Table of volume per atom and density for crystals of two elements

The table below lists volume per atom and density for 9 crystals of two elements. These are calculated values, obtained with PBEsol using Quantum ESPRESSO.

```json
[
  {"crystal": "WP2", "structure": "C2/m", "volume per atom (Å³)": 14.416, "density (g/cm³)": 9.437},
  {"crystal": "NiGe", "structure": "P6/mmm", "volume per atom (Å³)": 13.768, "density (g/cm³)": 7.919},
  {"crystal": "SiGe7", "structure": "P-43m", "volume per atom (Å³)": 22.394, "density (g/cm³)": 4.973},
  {"crystal": "SiSn", "structure": "Pmma", "volume per atom (Å³)": 26.552, "density (g/cm³)": 4.590},
  {"crystal": "Ga5Cd", "structure": "P-6m2", "volume per atom (Å³)": 18.454, "density (g/cm³)": 6.914},
  {"crystal": "Ba2Sn", "structure": "Pnma", "volume per atom (Å³)": 41.952, "density (g/cm³)": 5.190},
  {"crystal": "WC", "structure": "rock salt", "volume per atom (Å³)": 10.270, "density (g/cm³)": 15.833},
  {"crystal": "Cu3As", "structure": "Pm-3n", "volume per atom (Å³)": 12.783, "density (g/cm³)": 8.624},
  {"crystal": "ZrH", "structure": "P4_2/mmc", "volume per atom (Å³)": 12.691, "density (g/cm³)": 6.034}
]
```

Ba2Sn has the largest volume per atom, at 41.952 Å³, while WC has the smallest, at 10.270 Å³. On the whole, the volume per atom goes down as the density goes up: where the density is higher, the volume per atom is usually smaller. WP2 and ZrH are a case where the trend breaks. Although WP2 has the higher density, at 9.437 g/cm³ versus 6.034 g/cm³, its volume per atom is larger, at 14.416 Å³ versus 12.691 Å³. WP2 has the larger volume per atom, yet it is the denser of the two. The reason is that its atoms are heavier on average: 81.9 u against 46.1 u for ZrH. Density is mean atomic mass over volume per atom, so the heavier atoms more than make up for the extra room.